## Calculated surface energy and mean nearest-neighbour distance for films that contain lead

The following table contains calculated values: the surface energy and mean nearest-neighbour distance of 8 films that contain lead, obtained with PET-MAD-S 1.6 in UPET.

```
crystal            crystal structure    film  surface energy (J/m²)  mean nearest-neighbour distance (Å)
CdPbTe2(11-20)                  R-3m   4.5 Å                  0.146                                 2.86
SnPbTeS(010)                      Cm   4.4 Å                  0.166                                 2.73
PbS2(100)                     I4/mcm   9.1 Å                  0.378                                 2.37
SiPbC2(11-20)                    R3m   6.8 Å                  0.401                                 1.83
AuSn2Pb2(100)                   Aea2  10.4 Å                  0.425                                 2.81
Pb5Te2Se2S(11-20)                R3m   6.6 Å                  0.478                                 2.81
CaZrGa2Pb2(010)                 Amm2   8.7 Å                  0.788                                 2.86
RhPb(10-10)                   P6/mmm   6.5 Å                  1.155                                 2.72
```

The surface energy is highest for RhPb(10-10), at 1.155 J/m², and lowest for CdPbTe2(11-20), at 0.146 J/m². No clear connection between the mean nearest-neighbour distance and the surface energy can be seen among these crystals. Although the mean nearest-neighbour distance is almost equal for SnPbTeS(010) (2.73 Å) and RhPb(10-10) (2.72 Å), the surface energy differs markedly, at 0.166 J/m² against 1.155 J/m².